## The bulk modulus, lattice parameter a and elastic constant C44 of crystals with the cubic Laves structure from calculation

The table lists the bulk modulus, lattice parameter a and elastic constant C44 of 6 crystals with the cubic Laves structure, calculated with r2SCAN+SOC in the unnamed plane-wave code.

```
crystal,bulk modulus (GPa),a (Å),C44 (GPa)
ZrZn2,113.6,7.342,59.09
HfZn2,122.6,7.279,69.17
HfMo2,207.7,7.543,79.85
NbZn2,156.1,7.070,92.66
TaZn2,169.0,7.038,104.87
HfW2,230.4,7.584,113.43
```

The bulk modulus ranged from 113.6 GPa for ZrZn2 to 230.4 GPa for HfW2. Across the table, the elastic constant C44 and the bulk modulus mostly increased together. The comparison of NbZn2 with HfMo2 ran counter to this: an elastic constant C44 of 92.66 GPa against 79.85 GPa came with a bulk modulus of 156.1 GPa against 207.7 GPa, so the bulk modulus of NbZn2 was lower. Grouping the crystals showed a mean bulk modulus of 186.9 GPa for the 3 that contain hafnium, against 146.2 GPa for all others.